UPET calculations at the PET-MAD-S 1.6 level were carried out for 13 films with (100) faces that contain chlorine, and the resulting surface energy and mean nearest-neighbour distance are tabulated below.

| crystal | crystal structure | film | surface energy (J/m²) | mean nearest-neighbour distance (Å) |
|---|---|---|---|---|
| ZrBN2Cl(100) | I-4m2 | 7.8 Å | 0.630 | 1.732 |
| ZnCl2(100) | Pna2_1 | 9.6 Å | 0.333 | 2.204 |
| CuBiSCl2(100) | Cmcm | 6.0 Å | 0.421 | 2.429 |
| ZrBrCl(100) | P4/nmm | 4.6 Å | −0.172 | 2.502 |
| PbClF(100) | P4/nmm | 8.1 Å | 0.325 | 2.524 |
| Li4AgCl5(100) | I4/mmm | 5.6 Å | 0.410 | 2.525 |
| Na2MgCl4(100) | Pbam | 10.3 Å | 0.396 | 2.547 |
| LiAg3Cl4(100) | C2/m | 19.1 Å | 0.381 | 2.616 |
| BaClF(100) | P4/nmm | 4.3 Å | 0.399 | 2.712 |
| InCl(100) | Cmcm | 6.4 Å | 0.219 | 2.743 |
| Na5Br2Cl3(100) | C2/m | 9.1 Å | 0.250 | 2.755 |
| PbCl2(100) | Pnma | 7.5 Å | 0.474 | 2.755 |
| K5Br2Cl3(100) | C2/m | 6.6 Å | 0.447 | 2.979 |

For these crystals, the surface energy cannot be judged from the mean nearest-neighbour distance, as no clear trend is seen.